For 9 single layers, the electron affinity, maximum atomic spin moment and ionisation energy given below were obtained from PBEsol calculations carried out in Quantum ESPRESSO.

```
crystal    electron affinity (eV)  max. spin moment of an atom (μB)  ionisation energy (eV)
ScFeCl6                      6.54                             3.832                     7.3
NiCl2O8                      6.31                             1.571                     7.6
MnCdBr3Cl                    4.35                             4.330                     6.0
CuF2                         6.82                             0.708                     7.4
CrBr2Cl                      4.64                             2.671                     6.2
MnPO3                        5.28                             4.201                     6.6
CrIO                         4.45                             2.401                     4.6
V2NiO6                       5.35                             1.449                     6.1
IrMoSe4                      4.40                             0.692                     4.6
```

A similar electron affinity does not imply a similar ionisation energy: MnCdBr3Cl and IrMoSe4 agree closely in electron affinity (4.35 eV and 4.40 eV), yet their ionisation energies are 6.0 eV and 4.6 eV. Electron affinity and ionisation energy are positively correlated in this set: crystals whose electron affinity is larger mostly have a higher ionisation energy. This does not apply to every pair. CrIO has a larger electron affinity than MnCdBr3Cl (4.45 eV and 4.35 eV) and nevertheless a lower ionisation energy (4.6 eV and 6.0 eV).